Crystals of four elements: calculated formation energy and mean nearest-neighbour distance

Below we give the formation energy and mean nearest-neighbour distance for 13 crystals of four elements, as calculated with LDA in CP2K. We derive the mean atomic mass from each formula, independently of the calculations.

```
crystal             formation energy (eV/atom)  mean nearest-neighbour distance (Å)  mean atomic mass (u)
Al2TlPC (P4mm)                          0.1208                               2.2059                 60.27
Zn2SiGeSb4 (Pc)                         0.0471                               2.5740                 89.81
Sb2P2Te3Se3 (Pm)                        0.0195                               2.5938                 92.52
AlSb2PTe5 (P3m1)                       -0.0413                               2.9049                104.39
In4BiSbP2 (R3m)                        -0.0640                               2.6114                106.50
Ga2InSbN4 (P-42m)                      -0.1043                               2.0322                 54.01
GeSnSb4Te8 (Cm)                        -0.1216                               2.9663                121.37
AlGaIn2Sb4 (I-42m)                     -0.1317                               2.6822                101.67
Ga2In4As3P3 (Cm)                       -0.2507                               2.4378                 76.37
AlTlPN (R3m)                           -0.3131                               2.1598                 69.09
CaCd2BiAs (P3m1)                       -0.4661                               2.8328                109.76
Mg4PbTe4Se (R3m)                       -0.7086                               2.7397                 89.38
KAg2AsO4 (I-42m)                       -1.1076                               1.9845                 49.22
```

The mean nearest-neighbour distance and the mean atomic mass follow a common trend: where the mean nearest-neighbour distance is larger, the mean atomic mass is usually higher too. One exception is Mg4PbTe4Se: its mean nearest-neighbour distance is larger than that of Sb2P2Te3Se3 (2.7397 Å against 2.5938 Å), yet its mean atomic mass is lower (89.38 u against 92.52 u). The mean nearest-neighbour distance ranges from 1.9845 Å for KAg2AsO4 to 2.9663 Å for GeSnSb4Te8.